# Results for crystals of three elements, longitudinal speed of sound, Poisson's ratio, Debye temperature and bulk modulus

Calculated here with MACE-MPA-0 in MACE 0.3.16: longitudinal speed of sound, Poisson's ratio, Debye temperature and bulk modulus of 11 crystals of three elements, one row per crystal.

```
crystal	structure	longitudinal speed of sound (km/s)	Poisson's ratio	elastic Debye temperature (K)	bulk modulus (GPa)
YPtSn2	P4/mmm	3.6	0.350	205.65	86.8
NiPtGe	Pmmn	4.4	0.371	274.69	176.4
Ni2CuSn	Pmmm	4.9	0.312	362.25	144.3
AlIn3O6	Cm	5.4	0.321	388.89	109.7
CaZn2O3	I-4m2	5.5	0.377	340.97	96.1
ZnTeO4	P2/c	5.5	0.303	430.12	115.6
YNbO4	P2_1	6.3	0.289	487.96	128.8
AlNiRu	P3m1	6.3	0.311	466.95	200.7
TaVO4	Cmmm	6.3	0.321	479.33	183.9
AlInO3	C2/m	6.6	0.301	511.98	141.5
Ti3MoN4	Pmmm	8.4	0.314	685.63	287.2
```

CaZn2O3 has the highest Poisson's ratio of the set, 0.377, while the lowest Poisson's ratio is that of YNbO4, 0.289. Set side by side, Poisson's ratio and Debye temperature mostly run against each other, a higher Poisson's ratio going with a lower Debye temperature. Not every pair follows the tendency. The Poisson's ratio of Ti3MoN4 is higher than that of ZnTeO4 (0.314 versus 0.303), while its Debye temperature of 685.63 K is higher than the 430.12 K of ZnTeO4. One more exception: TaVO4 has a higher Poisson's ratio than Ni2CuSn (0.321 against 0.312), and yet its Debye temperature of 479.33 K is higher than Ni2CuSn's 362.25 K. Although Ni2CuSn and Ti3MoN4 hardly differ in Poisson's ratio (0.312 versus 0.314), their Debye temperature values, 362.25 K and 685.63 K, are clearly different.